On the change in volume per atom and distance to the site's neighbours of point defects in crystals that contain oxygen

Here we turn to 9 point defects in crystals that contain oxygen. Their change in volume per atom and distance to the site's neighbours, as listed in the table, come from calculations with PBE+D3 performed in SIESTA 5.4.2.

<table>
<tr><th>crystal</th><th>crystal structure</th><th>defect</th><th>change in volume (%)</th><th>mean distance to neighbours (Å)</th></tr>
<tr><td>ZnO</td><td>wurtzite</td><td>4.17% Al</td><td>0.0</td><td>1.821</td></tr>
<tr><td>SrCu2O2</td><td>I4_1/amd</td><td>25% N</td><td>0.4</td><td>1.827</td></tr>
<tr><td>SiO2</td><td>P6_322</td><td>Sn-doped, cell of 36 atoms</td><td>2.5</td><td>1.967</td></tr>
<tr><td>Mg2Zn3O5</td><td>R3m</td><td>6.67% N</td><td>0.0</td><td>1.968</td></tr>
<tr><td>MgZn5O6</td><td>P3m1</td><td>5.56% N</td><td>0.6</td><td>2.022</td></tr>
<tr><td>NaLiAl2O4</td><td>Pc</td><td>Mg-doped, cell of 32 atoms</td><td>2.2</td><td>2.079</td></tr>
<tr><td>BaSn2PbO6</td><td>Amm2</td><td>16.7% F</td><td>10.2</td><td>2.359</td></tr>
<tr><td>MgZn2CdO4</td><td>R3m</td><td>6.25% P</td><td>2.6</td><td>2.383</td></tr>
<tr><td>MgZn4O5</td><td>I-4m2</td><td>20% Cl</td><td>17.5</td><td>2.566</td></tr>
</table>

The table shows a general tendency for the change in volume per atom to rise with the distance to the site's neighbours, even if individual crystals depart from it. A comparison of MgZn5O6 with 5.56% N with Sn-doped SiO2 runs the other way. With 2.022 Å against 1.967 Å, the distance to the site's neighbours of MgZn5O6 with 5.56% N is larger, while its change in volume per atom, 0.6 % against 2.5 %, is smaller. A close match in distance to the site's neighbours does not guarantee a similar change in volume per atom. For BaSn2PbO6 with 16.7% F and MgZn2CdO4 with 6.25% P, the distance to the site's neighbours is 2.359 Å and 2.383 Å, whereas the change in volume per atom is 10.2 % and 2.6 %.